### Calculated formation energy and mean nearest-neighbour distance for crystals of space group R3

The table lists the formation energy and mean nearest-neighbour distance of 18 crystals of space group R3, calculated with r2SCAN in the unnamed plane-wave code. The column for mean atomic mass was derived from the chemical formula, not calculated.

```
crystal,mean atomic mass (u),formation energy (eV/atom),mean nearest-neighbour distance (Å)
Pd4Te5Se3,108.4,-0.288,2.664
Al4NiPt3,94.0,-0.992,2.512
ZrHf3WMoN6,82.5,-1.106,2.230
SrAl3Ge3Pb2H3,67.0,-0.109,2.110
Ni4PtSi3,64.3,-0.413,2.290
La2MnCdO6,54.1,-2.714,2.042
ZnCdSn2O6,51.1,-1.673,2.060
GaIn3O6,51.0,-1.867,2.045
SnSb2O6,50.9,-1.328,2.028
HfTiInCuO6,50.1,-2.548,1.982
LiTa2HO6,46.6,-2.509,1.757
HfTiGaCuO6,45.6,-2.583,1.938
HfTiAlCuO6,41.3,-2.883,1.918
Co3TeO6,40.0,-1.149,1.969
NaLiTaNbO6,40.0,-2.830,1.963
YScAlInO6,37.2,-3.166,1.993
Y2AlGaO6,37.1,-3.281,1.966
Ti2MnFeO6,30.3,-2.660,1.913
```

SrAl3Ge3Pb2H3 had the highest formation energy in the table (−0.109 eV/atom), and Y2AlGaO6 had the lowest formation energy (−3.281 eV/atom). A higher formation energy generally went together with a higher mean atomic mass. Co3TeO6 and La2MnCdO6 did not follow this tendency. Co3TeO6 had the higher formation energy of the two (−1.149 eV/atom against −2.714 eV/atom), but its mean atomic mass of 40.0 u was lower than the 54.1 u of La2MnCdO6. The mean formation energy was −2.399 eV/atom for the 13 crystals that contain oxygen, and −0.582 eV/atom for the rest. For HfTiAlCuO6 −2.883 eV/atom, HfTiGaCuO6 −2.583 eV/atom, HfTiInCuO6 −2.548 eV/atom, in which one element moved down its group, the formation energy went up at every step.